**Density of states near the Fermi level and mean nearest-neighbour distance for single layers: calculated values**

Below, the density of states near the Fermi level and mean nearest-neighbour distance are listed for 12 single layers. These values were obtained from calculations with PBEsol in VASP.

| crystal | DOS within 0.2 eV of the Fermi level (states/eV per atom) | mean nearest-neighbour distance (Å) |
|---|---|---|
| WSnO3 | 0.553 | 2.040 |
| Y2CIBrN | 0.180 | 2.176 |
| ReSnS4 | 0.194 | 2.415 |
| V2Te3S | 0.674 | 2.491 |
| PtTeS | 1.138 | 2.510 |
| Re2Te3S | 0.232 | 2.521 |
| ZrMnPTe2 | 0.506 | 2.539 |
| NbPtTe2Se2 | 0.615 | 2.585 |
| Zr3Te2Se3S | 0.238 | 2.669 |
| ScInGeTe4 | 0.448 | 2.829 |
| AlGa2Sb3Te9 | 0.232 | 2.845 |
| InGeSbTe4 | 0.395 | 2.916 |

The highest density of states near the Fermi level in the table is found for PtTeS (1.138 states/eV per atom), and the lowest for Y2CIBrN (0.180 states/eV per atom). In this table, the mean nearest-neighbour distance does not follow the density of states near the Fermi level in any clear way.